For 10 films with (100) faces, the work function, net spin moment per atom and density of states near the Fermi level were calculated with LDA, using SIESTA 5.4.2, and are collected in the following table. Before these calculations, the structures were relaxed with PBEsol.

```
crystal        crystal structure                     film  work function (eV)  net moment per atom (μB)  DOS within 0.2 eV of the Fermi level (states/eV per atom)
Co2Sb(100)                P4/nmm                    7.4 Å                4.56                     0.676                                                       1.41
Co2Ru(100)                     –   9 Å, Co at the surface                4.59                     0.863                                                       1.36
Co3Pd(100)                  Imm2                    5.1 Å                4.49                     1.425                                                       1.32
FeCoNi(100)                 I4mm                    4.9 Å                4.32                     1.694                                                       1.27
Co4Pd2Pt(100)                  –  10 Å, Pt at the surface                5.26                     1.173                                                       1.13
Fe3Co(100)                  Pmma                    4.0 Å                4.78                     2.403                                                       1.10
CoPd(100)                   Pmmn                    5.3 Å                4.70                     1.102                                                       1.06
YMnAl(100)                P4/nmm                   10.5 Å                3.41                     0.795                                                       1.05
NbVO4(100)               P-42_1m                    7.0 Å                5.46                     0.211                                                       0.53
Mn2Au5(100)                 C2/m                   13.5 Å                4.88                     1.202                                                       0.42
```

The net spin moment per atom is largest for Fe3Co(100) (2.403 μB) and smallest for NbVO4(100) (0.211 μB). In this table, the work function does not follow the net spin moment per atom in any clear way. The mean net spin moment per atom is 1.334 μB among the 7 crystals that contain cobalt and 0.736 μB among the others.